Below are the electron mean free path at 300 K and density of states near the Fermi level of 12 crystals that contain titanium. Each value comes from an r2SCAN calculation carried out in the unnamed plane-wave code.

\begin{tabular}{lrrr}
\hline
crystal & structure & electron mean free path at 300 K (nm) & DOS within 0.2 eV of the Fermi level (states/eV per atom) \\
\hline
ZrHfTi2Si4 & Pm & 15 & 0.26 \\
ZrTiWSi6 & P2 & 14 & 0.24 \\
Ti2TaSi2 & P4/mbm & 10 & 0.41 \\
TiWSi4 & F222 & 10 & 0.28 \\
HfTiSi & P-62m & 9 & 0.47 \\
TiNbWSi6 & P2 & 7 & 0.32 \\
TiPtSiGe & Pmn2\_1 & 5 & 0.36 \\
Ti2VC3 & Immm & 4 & 0.32 \\
Ti2CuMo & P4/mmm & 3 & 0.94 \\
Ti2CN & Pnnm & 3 & 0.39 \\
TiAl & WC type & 2 & 1.16 \\
Ti3Pt & Pm-3n & 2 & 1.15 \\
\hline
\end{tabular}

- The mean electron mean free path at 300 K is 10 nm for the 7 crystals that contain silicon and 3 nm for those that do not.
- On the whole, the density of states near the Fermi level is lower where the electron mean free path at 300 K is longer, although the rule is not strict.
- Ti2TaSi2 and Ti2VC3 provide a counterexample. The electron mean free path at 300 K of Ti2TaSi2 is longer (10 nm against 4 nm), but the density of states near the Fermi level of Ti2TaSi2 is higher (0.41 states/eV per atom against 0.32 states/eV per atom).